**A table of lattice parameter a and Debye temperature for crystals of space group P3m1 that contain sulfur**

Using SevenNet 0.13.0 with SevenNet-l3i5, I calculated the lattice parameter a and Debye temperature of 16 crystals of space group P3m1 that contain sulfur, and these are the values.

```
crystal,a (Å),elastic Debye temperature (K)
Cd4TeSeS2,4.3595,177
ZnCd5Se3S3,4.2312,196
MgCd5Se3S3,4.2664,203
MnCd4S5,4.1651,207
ZnHgS2,4.0339,210
LaLuSO2,3.9575,215
Zn2CdHgS4,4.0249,225
Be2Hg2SeS3,3.8611,230
MgZnCd2S4,4.0661,250
GaCuSO,3.4524,257
Mg2SeS,4.1412,295
Mg2Zn2SeS3,3.9926,296
Zn4SeS3,3.9020,302
GaCuS2,3.8005,305
MgZn2S3,3.9088,333
Mg4MnS5,4.0277,334
```

Crystals with a higher Debye temperature mostly have a smaller lattice parameter a. One exception is Mg4MnS5: its Debye temperature is higher than that of Be2Hg2SeS3 (334 K against 230 K), yet its lattice parameter a is larger (4.0277 Å against 3.8611 Å). Averaged over the 6 crystals that contain cadmium, the lattice parameter a is 4.1855 Å, against 3.9078 Å for the rest.